### Calculated gap between filled and empty levels, outward shift of the neighbours and defect formation energy for point defects in crystals that contain titanium

The gap between filled and empty levels, outward shift of the neighbours and defect formation energy shown for these 11 point defects in crystals that contain titanium come from PBEsol calculations run in the unnamed plane-wave code.

| crystal | crystal structure | defect | gap between filled and empty levels (eV) | mean outward shift of neighbours (Å) | defect formation energy (eV) |
|---|---|---|---|---|---|
| MgTiO3 | – | O vacancy, sheet, cell of 29 atoms | 0.051 | 0.74 | 5.687 |
| Ba4Ti2PtO10 | Cmce | Ti vacancy, cell of 33 atoms | 0.000 | 0.17 | 12.810 |
| PbTiO3 | P4mm | Pb-on-Ti antisite, +2% biaxial strain in the (001) plane, cell of 40 atoms | 1.807 | 0.13 | 7.516 |
| HfTiPb2O6 | Pmm2 | O vacancy (next to 1 Hf and 1 Ti), cell of 39 atoms | 0.690 | 0.12 | 5.035 |
| TiZnO3 | R-3 | Zn vacancy, cell of 39 atoms | 0.000 | 0.12 | 5.764 |
| SrTiO3 | Amm2 | O vacancy (site 1 of 2), cell of 39 atoms | 0.000 | 0.09 | 5.283 |
| ZrTi3O8 | Pmm2 | O vacancy (site 5 of 6), cell of 47 atoms | 0.000 | 0.08 | 5.617 |
| HfTiO4 | P2_1 | O vacancy (site 4 of 4), cell of 23 atoms | 0.605 | 0.02 | 5.219 |
| HfTi3O8 | Cm | O vacancy (site 4 of 8), cell of 35 atoms | 0.000 | -0.03 | 5.882 |
| Mg2TiGeO6 | R3 | Ti-on-Mg antisite (site 2 of 2), cell of 40 atoms | 0.000 | -0.05 | 0.908 |
| ZrTiGe2O8 | Immm | Ti-on-Zr antisite, cell of 48 atoms | 1.327 | -0.10 | 0.621 |

Crystals with a larger outward shift of the neighbours tend to have a higher defect formation energy, though not in every case. Compared with the O vacancy in HfTi3O8, the O vacancy in HfTiPb2O6 has the larger outward shift of the neighbours (0.12 Å against -0.03 Å) and still the lower defect formation energy (5.035 eV against 5.882 eV). All defects are treated as neutral. Their energies refer to atoms exchanged with the pure elements.